For 12 crystals of space group Cm, the band gaps given below were obtained from LDA calculations carried out in GPAW. The calculations were performed on structures relaxed beforehand with PBE. The mean atomic mass listed in the table is obtained from the formula and does not depend on the calculations.

```
crystal      band gap (eV)  mean atomic mass (u)
Zn2Al3GaO8             2.2                 29.24
Al3GaIn2N6             1.5                 38.70
Ga3InO6                1.2                 42.00
Al5Ga3SbP7             0.4                 42.67
Al2Ga2AsP2N            0.9                 43.04
HfGeSn2O8              1.7                 51.38
Ga3In2As2P3            0.3                 68.16
ZnCdSeS                0.7                 72.21
MgBeCd2Te4             1.1                 96.07
GaIn2Sb2As             0.0                102.97
Ga2InSb3               0.0                103.26
Bi3SbTe5Se             0.3                146.57
```

For the crystals that contain oxygen, 3 in number, the band gap averages 1.7 eV. The others average 0.6 eV. A higher mean atomic mass is, for most entries, accompanied by a smaller band gap. MgBeCd2Te4 and Al5Ga3SbP7 run counter to this tendency. With 96.07 u, MgBeCd2Te4 has a higher mean atomic mass than Al5Ga3SbP7 with 42.67 u, but a larger band gap: 1.1 eV compared with 0.4 eV. A further deviation concerns HfGeSn2O8. Its mean atomic mass is higher than that of Ga3InO6 (51.38 u against 42.00 u), but its band gap is nevertheless larger, at 1.7 eV compared with 1.2 eV for Ga3InO6. With LDA, calculated band gaps are usually smaller than the measured values.